### Density, volume per atom and formation energy across crystals of three elements

The table below lists density, volume per atom and formation energy for 15 crystals of three elements. All values were calculated with r2SCAN in VASP.

| crystal | structure | density (g/cm³) | volume per atom (Å³) | formation energy (eV/atom) |
|---|---|---|---|---|
| Ca3ZnO4 | R-3m | 4.1 | 12.7 | -2.79 |
| Ge6SeS5 | P2/m | 4.7 | 20.0 | -0.14 |
| AlBSb2 | P3m1 | 4.9 | 23.7 | 0.24 |
| CdAl2O4 | spinel | 5.2 | 10.5 | -2.74 |
| Mn4Al5Ni | P4/mmm | 5.2 | 13.1 | -0.39 |
| AlIn3Sb4 | Cm | 5.3 | 33.7 | -0.24 |
| Ga4PN3 | Pm | 5.5 | 13.4 | -0.43 |
| Zn2SiO4 | Cmmm | 5.5 | 9.6 | -2.06 |
| BaWO4 | I4_1/amd | 5.5 | 19.3 | -2.84 |
| Ge4Te3Se | P4/mmm | 6.1 | 25.5 | -0.02 |
| AgNbO3 | R-3 | 6.1 | 13.5 | -2.13 |
| AlMoB | Cmcm | 6.4 | 11.6 | -0.48 |
| PdSbTe | P2_13 | 8.2 | 24.1 | -0.38 |
| Na2SnBi5 | I4/mmm | 8.5 | 29.4 | -0.09 |
| LuYN2 | P-3m1 | 8.6 | 14.0 | -2.06 |

- Crystals with a larger volume per atom mostly have a higher formation energy as well. It is a tendency, not a strict rule.
- BaWO4 is one case that doesn't fit. Its volume per atom of 19.3 Å³ is larger than the 11.6 Å³ of AlMoB. Its formation energy of -2.84 eV/atom is lower than the -0.48 eV/atom of AlMoB.
- AlIn3Sb4 comes out with the largest volume per atom, 33.7 Å³. At the other end is Zn2SiO4, with 9.6 Å³.
- Similar volume per atom doesn't mean similar formation energy here. Ga4PN3 and AgNbO3 have 13.4 Å³ and 13.5 Å³ for the first, and -0.43 eV/atom and -2.13 eV/atom for the second.
- Averaged over the 3 crystals that contain antimony, the volume per atom is 27.2 Å³. For the rest it is 16.1 Å³.